Project table of crystals of four elements with density and mean nearest-neighbour distance

We ran PBEsol calculations in Quantum ESPRESSO on 15 crystals of four elements and collected their density and mean nearest-neighbour distance in the table below. No calculation is needed for the mean atomic mass: it follows from the chemical formula.

| crystal | structure | density (g/cm³) | mean atomic mass (u) | mean nearest-neighbour distance (Å) |
|---|---|---|---|---|
| Li4VInO6 | Cm | 3.5 | 24.1 | 1.8077 |
| RbNaCO3 | P3m1 | 3.0 | 28.1 | 1.7548 |
| Na2CaSnO4 | C2/m | 4.4 | 33.6 | 2.1969 |
| Fe2CoNiB4 | Pm | 7.4 | 34.1 | 1.9480 |
| CaPbSb4O12 | P-31m | 6.1 | 51.5 | 2.0612 |
| ZrHf2TiO8 | I-4 | 8.0 | 52.0 | 1.9753 |
| ZnCuW2O8 | P2 | 8.0 | 52.0 | 1.8755 |
| CoNi3SiGe | P3m1 | 8.5 | 56.0 | 2.3192 |
| Al2CuAsSe2 | I-4m2 | 4.4 | 58.4 | 2.4114 |
| GaIn2As2P | I-4m2 | 5.2 | 80.0 | 2.5128 |
| NbV2WSe8 | Imm2 | 6.7 | 84.2 | 2.4289 |
| TiAl2WSn2 | Cc | 7.4 | 87.2 | 2.6991 |
| LaRu3SiGe | P6/mmm | 9.0 | 90.5 | 2.5593 |
| AlIn4Sb3P2 | Imm2 | 5.2 | 91.3 | 2.6457 |
| Cd2Hg2Te3Se | P3m1 | 6.8 | 136.0 | 2.7553 |

The largest mean nearest-neighbour distance belongs to Cd2Hg2Te3Se, with 2.7553 Å, and the smallest mean nearest-neighbour distance to RbNaCO3, with 1.7548 Å. On the whole, the mean nearest-neighbour distance goes up as the mean atomic mass goes up. Expect some exceptions. An exception to watch for is ZnCuW2O8. Its mean atomic mass of 52.0 u is above the 33.6 u of Na2CaSnO4, and still its mean nearest-neighbour distance (1.8755 Å) is smaller than that of Na2CaSnO4 (2.1969 Å).